Computed minimum direct gap and volume per atom for crystals of three elements

Listed below are the minimum direct gap and volume per atom of 10 crystals of three elements, as calculated with PBEsol in VASP. No calculation is required for the mean atomic mass, which is determined by the formula.

```json
[
  {"crystal": "Mg3CdO4", "structure": "C2/m", "mean atomic mass (u)": 31.17, "minimum direct gap (eV)": 2.70, "volume per atom (Å³)": 10.3},
  {"crystal": "Y2Al3N5", "structure": "I4/mmm", "mean atomic mass (u)": 32.88, "minimum direct gap (eV)": 0.22, "volume per atom (Å³)": 11.2},
  {"crystal": "HfSi3C4", "structure": "Amm2", "mean atomic mass (u)": 38.85, "minimum direct gap (eV)": 1.60, "volume per atom (Å³)": 11.7},
  {"crystal": "GeSnO4", "structure": "I-4m2", "mean atomic mass (u)": 42.56, "minimum direct gap (eV)": 1.84, "volume per atom (Å³)": 12.2},
  {"crystal": "Zn3SnO4", "structure": "Cm", "mean atomic mass (u)": 47.36, "minimum direct gap (eV)": 1.47, "volume per atom (Å³)": 13.1},
  {"crystal": "Cu2GeS3", "structure": "Cc", "mean atomic mass (u)": 49.32, "minimum direct gap (eV)": 0.18, "volume per atom (Å³)": 17.9},
  {"crystal": "AlTlF4", "structure": "C2/c", "mean atomic mass (u)": 51.23, "minimum direct gap (eV)": 4.41, "volume per atom (Å³)": 13.6},
  {"crystal": "Ca2MgSe3", "structure": "Cc", "mean atomic mass (u)": 56.90, "minimum direct gap (eV)": 2.92, "volume per atom (Å³)": 31.4},
  {"crystal": "Sn2PbO3", "structure": "P2_1/m", "mean atomic mass (u)": 82.10, "minimum direct gap (eV)": 1.55, "volume per atom (Å³)": 18.2},
  {"crystal": "TlBiBr4", "structure": "Cmmm", "mean atomic mass (u)": 122.16, "minimum direct gap (eV)": 1.19, "volume per atom (Å³)": 38.8}
]
```

The volume per atom is largest for TlBiBr4 (38.8 Å³) and smallest for Mg3CdO4 (10.3 Å³). A broad positive relation between volume per atom and mean atomic mass is seen: the crystals with a larger volume per atom mostly show a higher mean atomic mass. One deviation is seen for Cu2GeS3 compared with AlTlF4: the volume per atom is larger for Cu2GeS3 (17.9 Å³) than for AlTlF4 (13.6 Å³), whereas the mean atomic mass of Cu2GeS3 (49.32 u) is lower than that of AlTlF4 (51.23 u).